Results for crystals that contain oxygen: band gaps

Below you find the band gaps for 9 crystals that contain oxygen. The numbers are calculated values. We used HSE06 in VASP 6.6.1. The structures used here come from an earlier relaxation with PBEsol. Mean atomic mass comes straight from the chemical formula, not from the calculations.

```
crystal	band gap (eV)	mean atomic mass (u)
MgAl4CdO8 (F-43m)	5.334	26.6
Rb2MgC2O6 (R-3m)	6.234	28.7
CdP2O6 (P-31m)	6.129	30.0
Ca2ScNbO6 (P4/mmm)	2.659	31.4
ScInCu2O4 (P312)	2.604	43.9
Sr3BPO3 (P6_3/mmc)	3.010	44.1
HfGeO4 (Amm2)	6.114	52.5
CdPdO3 (Cc)	0.000	53.4
Sr4As2O (I4/mmm)	1.831	73.8
```

The largest band gap belongs to Rb2MgC2O6 (6.234 eV). The smallest band gap belongs to CdPdO3 (0.000 eV). In most cases a higher mean atomic mass goes with a smaller band gap. Take HfGeO4 and Ca2ScNbO6. The mean atomic mass of HfGeO4 is higher, 52.5 u against 31.4 u. But its band gap is larger, 6.114 eV against 2.659 eV.